Calculations with PBE in VASP gave the defect formation energy, maximum gap near the Fermi level and maximum shift of a host atom of the 8 sulfur interstitials in crystals that contain sulfur listed here.

| crystal | crystal structure | defect | defect formation energy (eV) | max. gap near the Fermi level (eV) | max. shift of a host atom (Å) |
|---|---|---|---|---|---|
| MnSO4 | Cmcm | S interstitial, cell of 37 atoms | 3.120 | 1.4 | 2.0 |
| Zn3Se2S | P3m1 | S interstitial, cell of 25 atoms | 1.970 | 1.0 | 1.0 |
| KLuS2 | R-3m | S interstitial, cell of 29 atoms | 1.611 | 2.4 | 1.0 |
| SiS2 | I-42d | S interstitial, cell of 25 atoms | 1.484 | 2.3 | 1.0 |
| Cd4Hg2TeS5 | Cm | S interstitial, cell of 25 atoms | 1.209 | 0.2 | 1.1 |
| ZnCd2Se2S | Imm2 | S interstitial, cell of 31 atoms | 1.109 | 0.7 | 1.1 |
| Sn2SeS3 | Ima2 | S interstitial, cell of 25 atoms | 1.019 | 0.2 | 1.2 |
| TlBiS2 | R-3m | S interstitial, +1.5% biaxial strain in the (0001) plane, cell of 29 atoms | 0.982 | 0.5 | 0.8 |

Crystals with a larger maximum gap near the Fermi level mostly had a higher defect formation energy as well. The S interstitial in KLuS2 was an exception when compared with the S interstitial in MnSO4. Its maximum gap near the Fermi level was larger, 2.4 eV against 1.4 eV, and yet its defect formation energy was lower, 1.611 eV against 3.120 eV. The S interstitial in MnSO4 had the highest defect formation energy in the table (3.120 eV), and the S interstitial in TlBiS2 had the lowest defect formation energy (0.982 eV).

The pure elements served as the reservoir for exchanged atoms, and the defects were neutral.